# A table of formation energy, density and volume per atom for crystals that contain palladium

We calculated the formation energy, density and volume per atom of 11 crystals that contain palladium with LDA, using SIESTA, and collected the results in the table.

```
crystal    structure  formation energy (eV/atom)  density (g/cm³)  volume per atom (Å³)
CoNi2Pd         P2/m                        0.10             10.5                11.184
NiPdSi2       Pmn2_1                       -0.55              7.1                12.998
MnFePdPt        Pmm2                       -0.03             13.0                13.192
SrPdO2        P4/mmm                       -2.05              7.0                13.427
Cu2PdSn      Heusler                       -0.12             10.4                14.100
InPd5           Pmm2                       -0.16             11.8                15.113
ZrPd2Si2      I4/mmm                       -0.87              7.8                15.245
Au3Pd     Cu3Au type                       -0.07             18.1                16.023
PdPtS2          C2/m                       -0.41              9.2                16.497
PdGe2           Cmce                       -0.26              8.2                16.944
NiAgPdSn        P3m1                        0.13              9.4                17.256
```

There is no clear tendency between volume per atom and formation energy among these crystals. The largest volume per atom in the table belongs to NiAgPdSn (17.256 Å³), the smallest to CoNi2Pd (11.184 Å³).